# Calculated mean nearest-neighbour distance, minimum optical phonon frequency, formation energy and maximum zone-centre phonon frequency without LO shift of crystals that contain silver

Listed here are 6 crystals that contain silver together with their mean nearest-neighbour distance, minimum optical phonon frequency, formation energy and maximum zone-centre phonon frequency without LO shift, which were computed with r2SCAN using VASP.

| crystal | structure | mean nearest-neighbour distance (Å) | min. optical phonon at Γ (cm⁻¹) | formation energy (eV/atom) | max. phonon at Γ, no LO shift (cm⁻¹) |
|---|---|---|---|---|---|
| In2Ag | antifluorite | 2.87 | 104 | -0.0603 | 128.9 |
| Th2Ag | I4/mcm | 3.12 | 52 | -0.0791 | 152.1 |
| Ag4SO | P-43m | 2.11 | 23 | -0.1438 | 505.0 |
| AgInTe2 | I-42d | 2.80 | 29 | -0.3768 | 164.1 |
| Ca2AgSb | Heusler | 3.26 | 63 | -0.7631 | 174.1 |
| Ag3AsO4 | P-43n | 1.96 | -34 | -0.7710 | 781.3 |

In general, a higher minimum optical phonon frequency goes along with a larger mean nearest-neighbour distance in this set. In2Ag and Th2Ag go against this: In2Ag has the higher minimum optical phonon frequency of the two (104 cm⁻¹ against 52 cm⁻¹), yet its mean nearest-neighbour distance is smaller (2.87 Å against 3.12 Å). The mean nearest-neighbour distance ranges from 1.96 Å for Ag3AsO4 up to 3.26 Å for Ca2AgSb. As is customary, imaginary phonon frequencies appear in the table as negative numbers, and each of them signals that the structure cannot be stable as it stands.